## Crystals of two elements, calculated elastic constant C44, Debye temperature and elastic constant C12

This table holds calculated values of the elastic constant C44, Debye temperature and elastic constant C12 for 6 crystals of two elements. All calculations used PBEsol and were run in the unnamed plane-wave code.

<table>
<tr><th>crystal</th><th>C44 (GPa)</th><th>elastic Debye temperature (K)</th><th>C12 (GPa)</th></tr>
<tr><td>Bi2Se3 (P-3m1)</td><td>6</td><td>140.4</td><td>23.61</td></tr>
<tr><td>AgBr (zinc blende)</td><td>6</td><td>93.8</td><td>35.25</td></tr>
<tr><td>La2O3 (P-4m2)</td><td>24</td><td>324.2</td><td>75.86</td></tr>
<tr><td>Cu7Pd (Fm-3m)</td><td>95</td><td>377.5</td><td>149.42</td></tr>
<tr><td>HfO2 (Pa-3)</td><td>96</td><td>473.1</td><td>171.12</td></tr>
<tr><td>Ti3W5 (R32)</td><td>66</td><td>249.4</td><td>199.51</td></tr>
</table>

The Debye temperature and the elastic constant C44 broadly follow each other in this table: where one is higher, the other is mostly higher. An example that does not fit is La2O3, whose Debye temperature (324.2 K) is higher than that of Ti3W5 (249.4 K), although its elastic constant C44 (24 GPa) is lower than that of Ti3W5 (66 GPa). The highest Debye temperature belongs to HfO2, at 473.1 K. The lowest belongs to AgBr, at 93.8 K.